# Surface energy and mean nearest-neighbour distance of films with (10-10) faces

The surface energy and mean nearest-neighbour distance of 7 films with (10-10) faces follow. They were calculated with UPET, using PET-OMAD-S.

| crystal | crystal structure | film | surface energy (J/m²) | mean nearest-neighbour distance (Å) |
|---|---|---|---|---|
| K(10-10) | P6_3/mmc | 4.1 Å | 0.10 | 4.542 |
| LiYSi(10-10) | P-62m | 6.0 Å | 1.39 | 2.699 |
| IrRu(10-10) | P-3m1 | 7.0 Å | 2.95 | 2.596 |
| HfGaRh(10-10) | P-62m | 6.3 Å | 2.02 | 2.591 |
| NiAg(10-10) | R-3m | 6.2 Å | 1.30 | 2.491 |
| GaIn5N6(10-10) | P31m | 10.4 Å | 1.45 | 2.045 |
| ZnO(10-10) | wurtzite | 11.4 Å | 0.99 | 1.917 |

In this table the mean nearest-neighbour distance and the surface energy show no clear relation. The surface energy ranges from 0.10 J/m² for K(10-10) to 2.95 J/m² for IrRu(10-10).